# Point defects in crystals that contain sulfur compared by distance to the site's neighbours and change in volume per atom

For 10 point defects in crystals that contain sulfur, the distance to the site's neighbours and change in volume per atom below were calculated with MACE-MPA-0 in MACE.

```
crystal,crystal structure,defect,mean distance to neighbours (Å),change in volume (%)
Zn6TeSeS4,P3m1,"Sb-doped, cell of 36 atoms",2.840,2.2
ZnCd6Se3S4,R3m,"Sb-doped, cell of 42 atoms",2.766,1.7
KYS2,R-3m,"P-doped, cell of 52 atoms",2.746,0.6
Ga2HgS4,I-4,"In-doped, cell of 35 atoms",2.523,-0.4
Cd5S4O,I-4m2,"P-doped, cell of 30 atoms",2.486,0.3
Cd3HgSeS3,R3m,"Al-doped, cell of 32 atoms",2.359,-1.4
ZnS,P6_3mc,16.7% P,2.356,0.0
Cu2ZnSnS4,I-4,"Nb-doped, cell of 32 atoms",2.346,-0.6
CuAsS,Pnma,"Ni-doped, cell of 24 atoms",2.235,-1.0
Ti4SN4O,Cm,"C-doped, cell of 30 atoms",1.945,-0.5
```

The change in volume per atom ranges from −1.4 % for Al-doped Cd3HgSeS3 to 2.2 % for Sb-doped Zn6TeSeS4. Where the change in volume per atom is larger, the distance to the site's neighbours tends to be larger as well. The tendency does not hold for C-doped Ti4SN4O against Al-doped Cd3HgSeS3. With a change in volume per atom of −0.5 % against −1.4 %, C-doped Ti4SN4O still has a distance to the site's neighbours of 1.945 Å, which is smaller than the 2.359 Å of Al-doped Cd3HgSeS3. The 4 crystals that contain zinc have a mean change in volume per atom of 0.8 %, the others one of −0.4 %.